Here we compare 8 point defects in crystals that contain oxygen. For each, the table gives the maximum gap near the Fermi level and change in volume per atom. These were calculated with PBE+D3(BJ), using VASP 6.6.1.

```
crystal,crystal structure,defect,max. gap near the Fermi level (eV),change in volume (%)
AlHO2,Cmc2_1,"12.5% Si, +0.8% biaxial strain in the (010) plane",5.0,3.1
SrH4O3,Pmc2_1,"Ba-doped, cell of 32 atoms",4.4,3.7
Na2O,antifluorite,"Li-doped, cell of 48 atoms",2.1,-1.3
BiIO,P4/nmm,"Cd-doped, cell of 24 atoms",1.8,0.4
HfTiGe2O8,Pmm2,6.25% Cl,1.4,0.6
SnO,Pmn2_1,"6.25% F, −0.5% biaxial strain in the (010) plane",1.1,-0.8
V2O5,Pmmn,10% N,0.4,-2.3
SnPbO2,P4/nmm,"25% N, +1.6% biaxial strain in the (001) plane",0.2,-1.0
```

Crystals with a larger maximum gap near the Fermi level mostly have a larger change in volume per atom as well. This is a tendency, not a strict rule. An exception appears with Li-doped Na2O and HfTiGe2O8 with 6.25% Cl. Of the two, Li-doped Na2O has the larger maximum gap near the Fermi level: 2.1 eV versus 1.4 eV. Its change in volume per atom, however, is smaller: -1.3 % versus 0.6 %.